**Crystals that contain lithium and their calculated volume per atom and minimum direct gap**

For 10 crystals that contain lithium, the volume per atom and minimum direct gap listed in the table are results of calculations carried out with Quantum ESPRESSO at the rVV10 level.

| crystal | volume per atom (Å³) | minimum direct gap (eV) |
|---|---|---|
| LiTaO3 (Cmcm) | 14.180 | 3.54 |
| LiTaO3 (P4/mbm) | 11.657 | 2.72 |
| Li3Sb (Fm-3m) | 17.756 | 2.24 |
| LiLaBr4 (R-3m) | 28.618 | 1.80 |
| LiAlSi (half-Heusler) | 17.654 | 1.80 |
| LiZnP (half-Heusler) | 16.102 | 1.35 |
| Li3Bi (Fm-3m) | 19.140 | 0.94 |
| LiGaSi (half-Heusler) | 17.415 | 0.83 |
| LiZnN (half-Heusler) | 10.107 | 0.42 |
| LiInSi (half-Heusler) | 20.917 | 0.27 |

The minimum direct gaps do not follow the volumes per atom in any recognisable way across these crystals. No monotonic trend in the volume per atom appears along LiAlSi 17.654 Å³, LiGaSi 17.415 Å³, LiInSi 20.917 Å³, a series in which only one element moves down its group.